# Computed values for crystals that contain tantalum: elastic constant C33, shear modulus, transverse speed of sound and elastic constant C13

This table gives 12 crystals that contain tantalum and their elastic constant C33, shear modulus, transverse speed of sound and elastic constant C13. All values come from PET-OMAD-S calculations run in UPET 0.3.1.

```
crystal            C33 (GPa)  shear modulus (GPa)  transverse speed of sound (km/s)  C13 (GPa)
TaW5CN5 (P3m1)         368.0                 29.6                               1.4        182
TiTa2Ru3 (P4/mmm)      300.8                 73.0                               2.4        219
Ta3VC2N2 (P3m1)        670.6                173.7                               3.7        168
TaNbRu2 (P4/mmm)       325.1                 75.8                               2.4        189
TaNbRu6 (P4/mmm)       384.6                121.7                               3.1        227
TaCu (P4/mmm)          258.1                 63.9                               2.1        123
Ta3VN4 (P-6m2)         733.5                207.5                               3.9        153
TaMo2CN2 (P-6m2)       727.4                197.3                               4.2        202
TaSi2 (P6_422)         391.0                127.2                               3.7        103
Ta6AlGeC4 (P-6m2)      319.5                111.4                               2.9        179
TaNbN (P3m1)           395.7                 88.7                               2.7        189
Hf2Ta2CN3 (P-6m2)      484.2                154.5                               3.3        220
```

Crystals with a higher transverse speed of sound mostly have a higher shear modulus as well. The tendency does not hold for TaMo2CN2 and Ta3VN4. The transverse speed of sound of TaMo2CN2 is higher: 4.2 km/s against 3.9 km/s. But its shear modulus is lower: 197.3 GPa against 207.5 GPa. The shear modulus of Ta3VN4 is 207.5 GPa. This is the highest value in the table. The shear modulus of TaW5CN5 is the lowest, at 29.6 GPa.